Crystals that contain selenium and their computed minimum direct gaps

This table covers 12 crystals that contain selenium. The columns give minimum direct gaps, calculated with G0W0@PBE using VASP. The crystal structures were relaxed beforehand with PBE+D3(BJ). The mean atomic mass comes directly from the formula, not from the calculations. Whether all of these crystals can be made is not shown by the calculations. Some exist only on paper.

```
crystal            mean atomic mass (u)  minimum direct gap (eV)
Mo2SeS3 (Pmm2)                       61                     1.56
Ga2SeS (P6_3mc)                      63                     2.12
ZrSnSeS3 (P3m1)                      64                     2.04
Mo4Se3S5 (Pm)                        65                     1.54
CaSe2 (I4/mmm)                       66                     1.24
SnSeS (P2_1/m)                       77                     1.39
Hf4SeS7 (P3m1)                       85                     1.65
Ga2TeSe (P-6m2)                      87                     0.84
HfSeS (P2_1/m)                       97                     1.46
W3MoTe2Se6 (Pmm2)                   115                     1.12
Sb2Te2Se (R3m)                      116                     0.24
InBiTeSe2 (R3m)                     122                     1.30
```

For the minimum direct gap, Sb2Te2Se marks the low end of the table and Ga2SeS the high end. As a tendency, a higher mean atomic mass goes with a smaller minimum direct gap. The tendency does not hold for HfSeS and CaSe2. HfSeS has a higher mean atomic mass (97 u vs. 66 u). Its minimum direct gap is nonetheless larger (1.46 eV vs. 1.24 eV). InBiTeSe2 and Ga2TeSe are another exception. InBiTeSe2 has the higher mean atomic mass, at 122 u against 87 u. Yet its minimum direct gap is larger, at 1.30 eV against 0.84 eV. For the 4 crystals that contain tellurium, the mean minimum direct gap is 0.88 eV. For the rest it is 1.62 eV. The mean atomic mass hardly separates W3MoTe2Se6 (115 u) from Sb2Te2Se (116 u). The minimum direct gap does, at 1.12 eV and 0.24 eV.